Films that contain boron, computed density of states near the Fermi level and mean nearest-neighbour distance

The following table contains the density of states near the Fermi level and mean nearest-neighbour distance of 12 films that contain boron. All values are calculated, using PBEsol in GPAW 26.7.0.

```
crystal,crystal structure,film,DOS within 0.2 eV of the Fermi level (states/eV per atom),mean nearest-neighbour distance (Å)
Zr3Ti2B10(11-20),–,"8 Å, Ti at the surface",0.463,1.9749
LaB6(110),Pm-3m,8.8 Å,0.303,1.8615
CrB(001),Cmcm,8.7 Å,0.757,1.9357
TaNb2B6(11-20),–,"9 Å, Ta at the surface",0.287,1.9804
FeB4(010),Pnnm,13.2 Å,0.219,1.7448
ScB12(001),Fm-3m,3.7 Å,0.394,1.7324
FeCoB(010),Ima2,5.0 Å,0.907,1.9918
YB12(001),Fm-3m,11.2 Å,0.168,1.7611
MoB4(110),Immm,10.1 Å,0.242,1.8299
AlFe2B2(100),Cmmm,7.2 Å,0.695,1.9813
FeNiB2(010),Pmc2_1,11.7 Å,0.512,1.9260
Ni3B2C(001),–,"9 Å, C at the surface",0.515,1.8789
```

A higher density of states near the Fermi level generally goes together with a larger mean nearest-neighbour distance in this table. Comparing Ni3B2C(001) with TaNb2B6(11-20) gives a counterexample. The density of states near the Fermi level is higher for Ni3B2C(001) (0.515 states/eV per atom against 0.287 states/eV per atom), while the mean nearest-neighbour distance is smaller (1.8789 Å against 1.9804 Å).